**A look at point defects in crystals that contain tantalum through their gap between filled and empty levels, distance to the site's neighbours and change in volume per atom**

For 10 point defects in crystals that contain tantalum, we calculated the gap between filled and empty levels, distance to the site's neighbours and change in volume per atom with PBE, using VASP 6.6.1. The results are collected in the table that follows.

\begin{tabular}{lrrrrr}
\hline
crystal & crystal structure & defect & gap between filled and empty levels (eV) & mean distance to neighbours (Å) & change in volume (\%) \\
\hline
Y2TaNbO8 & C2 & Zr-doped, cell of 24 atoms & 0.0 & 2.2590 & -2.7 \\
MgTa2O6 & P4\_2/mnm & Ti-doped, cell of 36 atoms & 0.0 & 1.9863 & -0.6 \\
Li2TaNbO6 & Amm2 & W-doped, cell of 40 atoms & 0.5 & 1.9391 & -0.2 \\
Ta2O5 & Pmmn & 5\% N & 0.9 & 1.9484 & 0.5 \\
Ta3NbO10 & Cm & F-doped, cell of 28 atoms & 0.0 & 2.2069 & 1.0 \\
YScTa2O8 & P2 & N-doped, cell of 24 atoms & 0.7 & 1.9773 & 1.0 \\
TaAs & I4\_1md & Sn-doped, cell of 36 atoms & 0.0 & 2.7394 & 1.1 \\
TaNb5N6 & Pmm2 & 20\% Hf & 0.0 & 2.2747 & 1.4 \\
LaTaO4 & Cmc2\_1 & 12.5\% N & 0.4 & 2.0370 & 1.6 \\
Na2TaNbO6 & C2 & 25\% Hg & 0.1 & 2.7382 & 5.5 \\
\hline
\end{tabular}

The gap between filled and empty levels and the distance to the site's neighbours are broadly linked in an inverse way, in that crystals with a larger gap between filled and empty levels mostly show a smaller distance to the site's neighbours. The tendency does not hold everywhere. Compared with Ti-doped MgTa2O6, Na2TaNbO6 with 25% Hg has a larger gap between filled and empty levels (0.1 eV against 0.0 eV) but a larger distance to the site's neighbours (2.7382 Å against 1.9863 Å).